# Table of band gap, mean nearest-neighbour distance and electron affinity for films that contain oxygen

The table lists band gap, mean nearest-neighbour distance and electron affinity for 9 films that contain oxygen, calculated with PBEsol in VASP 6.6.1.

```
crystal,crystal structure,film,band gap (eV),mean nearest-neighbour distance (Å),electron affinity (eV)
LaCuTeO(100),P4/nmm,8.3 Å,1.14,2.3916,2.015
NaSc2AgO4(010),C2/m,8.0 Å,2.62,2.0563,2.170
NaAgO(110),I4/mmm,19.9 Å,1.39,2.1356,2.590
La2MgTiO6(010),P2_1/c,11.1 Å,2.92,2.0241,2.865
MgGeO2(001),Pnma,15.1 Å,1.52,1.8998,3.797
ZrTiO4(100),I-4m2,5.8 Å,2.57,1.8947,4.088
Mg2SnO4(100),Pbam,7.8 Å,1.74,2.0047,4.799
TiGeO4(001),P2_1/c,9.8 Å,1.98,1.8397,4.843
SnSiO4(100),P-42_1m,4.5 Å,2.61,1.6953,5.375
```

In general, where the mean nearest-neighbour distance is larger, the electron affinity is smaller. The tendency does not hold for NaAgO(110) compared with NaSc2AgO4(010). Although the mean nearest-neighbour distance of NaAgO(110) is larger (2.1356 Å against 2.0563 Å), its electron affinity, 2.590 eV, is larger than the 2.170 eV of NaSc2AgO4(010).